**Computed distance to the site's neighbours and change in volume per atom for a set of point defects in crystals that contain gold**

Calculations with PBE in VASP 6.6.1 provide the distance to the site's neighbours and change in volume per atom of 14 point defects in crystals that contain gold, which are set out in the table below.

```
crystal    crystal structure                                                               defect  mean distance to neighbours (Å)  change in volume (%)
Be5Au                  F-43m                                                                5% Si                             2.23                  3.78
Au2S                   Pn-3m                                           Bi-doped, cell of 24 atoms                             2.67                  5.94
GaAuTe2                 P3m1                                                               25% Zn                             2.75                 -1.92
Au2Pb            cubic Laves                                           Ag-doped, cell of 24 atoms                             2.86                 -0.02
CuAu5Sn6                 R-3                                                               10% Zn                             2.84                 -0.43
AlAuC2N4                C2/m                                                                25% B                             1.34                 -2.43
SrAuAs                  Cmcm  Si-doped, +3% biaxial strain in the (10-10) plane, cell of 24 atoms                             2.47                 -0.96
GaAuO2              P6_3/mmc                                                               25% Zn                             2.08                  0.18
InAuTeSe                 R3m                                           Hg-doped, cell of 28 atoms                             2.88                 -0.89
Hf2Au                 I4/mmm                                                             5.56% Nb                             3.08                 -0.58
Au2PTe3I2                 Pm                      16.7% Se, −1% biaxial strain in the (001) plane                             2.59                 -1.46
CuAu3                 P4/mmm  In-doped, +1.5% biaxial strain in the (001) plane, cell of 32 atoms                             2.90                  0.67
ZnAu2SiO4              P-3m1                                            S-doped, cell of 32 atoms                             2.28                 -2.82
Au                       fcc                                                              3.7% Ga                             2.91                 -0.17
```

No clear relation between the change in volume per atom and the distance to the site's neighbours emerges from these results. The largest change in volume per atom in the table is found for Bi-doped Au2S, namely 5.94 %, and the smallest for S-doped ZnAu2SiO4, namely -2.82 %.